This table gives the band gap and electron affinity of 13 films that contain oxygen. The values come from PBE calculations run in CP2K 2026.2. These calculations start from structures relaxed with PBEsol.

| crystal | crystal structure | film | band gap (eV) | electron affinity (eV) |
|---|---|---|---|---|
| SnSiO4(100) | Pmn2_1 | 8.9 Å | 0.4 | 6.020 |
| ZnSn2O5(001) | Cmcm | 10.3 Å | 0.8 | 5.816 |
| SnO2(001) | Pa-3 | 5.1 Å | 1.1 | 6.434 |
| ZnSnO3(001) | – | 12 Å, O at the surface | 1.6 | 6.363 |
| CaAlInO4(11-20) | R3m | 6.8 Å | 2.1 | 3.000 |
| KLaTi2O6(100) | I-42m | 10.9 Å | 2.4 | 3.717 |
| V2CdO6(010) | C2/m | 3.5 Å | 2.5 | 5.141 |
| TiSnO4(100) | I-4m2 | 7.7 Å | 2.6 | 4.458 |
| ScNbO4(001) | P2/c | 10.1 Å | 3.1 | 3.699 |
| NbGaO4(110) | C2/m | 10.8 Å | 3.4 | 3.885 |
| Sc2TiSiO7(010) | Cm | 13.0 Å | 3.8 | 2.429 |
| LaTaO4(001) | P2_1/c | 11.5 Å | 3.9 | 1.646 |
| Sc2O3(0001) | P-3m1 | 5.5 Å | 4.0 | 3.173 |

The largest value of the band gap is 4.0 eV, for Sc2O3(0001). The smallest is 0.4 eV, for SnSiO4(100). The electron affinity mostly falls as the band gap rises. Crystals with a larger band gap usually show a smaller electron affinity. NbGaO4(110) and CaAlInO4(11-20) form an exception. The band gap of NbGaO4(110) is 3.4 eV, against 2.1 eV for CaAlInO4(11-20). The electron affinity of NbGaO4(110) is 3.885 eV, which is larger than the 3.000 eV of CaAlInO4(11-20). For the 5 crystals that contain tin, the band gap averages 1.3 eV. For all others it averages 3.1 eV.